# Computed band gaps for crystals with the cubic perovskite structure

For 9 crystals with the cubic perovskite structure, we calculated the band gaps. The calculations used HSEsol and were carried out in VASP. A separate method, PBE, was used to relax the structures first. The mean atomic mass needs no simulation. Each formula determines it.

<table>
<tr><th>crystal</th><th>band gap (eV)</th><th>mean atomic mass (u)</th></tr>
<tr><td>HfPbO3</td><td>3.420</td><td>86.74</td></tr>
<tr><td>HfGeO3</td><td>2.428</td><td>59.82</td></tr>
<tr><td>CsCaCl3</td><td>6.502</td><td>55.87</td></tr>
<tr><td>CaHfO3</td><td>5.092</td><td>53.31</td></tr>
<tr><td>InFeO3</td><td>0.000</td><td>43.73</td></tr>
<tr><td>LaAlO3</td><td>4.748</td><td>42.78</td></tr>
<tr><td>YScO3</td><td>3.678</td><td>36.37</td></tr>
<tr><td>TiGeO3</td><td>3.123</td><td>33.70</td></tr>
<tr><td>CaTiO3</td><td>3.255</td><td>27.19</td></tr>
</table>

The band gap spans a range from 0.000 eV for InFeO3 to 6.502 eV for CsCaCl3. The mean atomic mass and the band gap do not follow each other in any obvious way. The mean band gap comes to 4.950 eV for the 3 crystals that contain calcium. It comes to 2.900 eV for all the others.